### Band gap, electron affinity and ionisation energy of films that contain arsenic

Below are 8 films that contain arsenic. For each, band gap, electron affinity and ionisation energy were calculated with r2SCAN+D3(BJ)-ATM, using the unnamed code. Before these calculations, the structures had been relaxed with PBE.

| crystal | crystal structure | film | band gap (eV) | electron affinity (eV) | ionisation energy (eV) |
|---|---|---|---|---|---|
| Al2Ga3AsP4(11-20) | R3m | 7.9 Å | 1.57 | 4.14 | 5.71 |
| Al5GaAs6(10-10) | P31m | 12.1 Å | 1.67 | 3.94 | 5.61 |
| Ga5As4P(11-20) | R3m | 4.0 Å | 1.90 | 3.65 | 5.55 |
| AlInAs2(11-20) | R3m | 8.4 Å | 1.55 | 3.88 | 5.44 |
| Ga3As2P(100) | Imm2 | 8.0 Å | 1.41 | 3.94 | 5.35 |
| In3As2P(110) | – | 13 Å, P at the surface | 0.77 | 4.44 | 5.22 |
| InAs(110) | – | 13 Å, As at the surface | 0.78 | 4.33 | 5.11 |
| In3SbAs2(110) | – | 13 Å, Sb at the surface | 0.55 | 4.20 | 4.75 |

In3As2P(110) has the largest electron affinity in the table, 4.44 eV. The smallest electron affinity belongs to Ga5As4P(11-20), with 3.65 eV. Crystals with a larger electron affinity mostly have a smaller band gap. Compare Al2Ga3AsP4(11-20) and Ga3As2P(100). For Al2Ga3AsP4(11-20), the electron affinity is 4.14 eV, for Ga3As2P(100) it is 3.94 eV. So the electron affinity of Al2Ga3AsP4(11-20) is larger. But the band gap of Al2Ga3AsP4(11-20), 1.57 eV, is larger than that of Ga3As2P(100), 1.41 eV.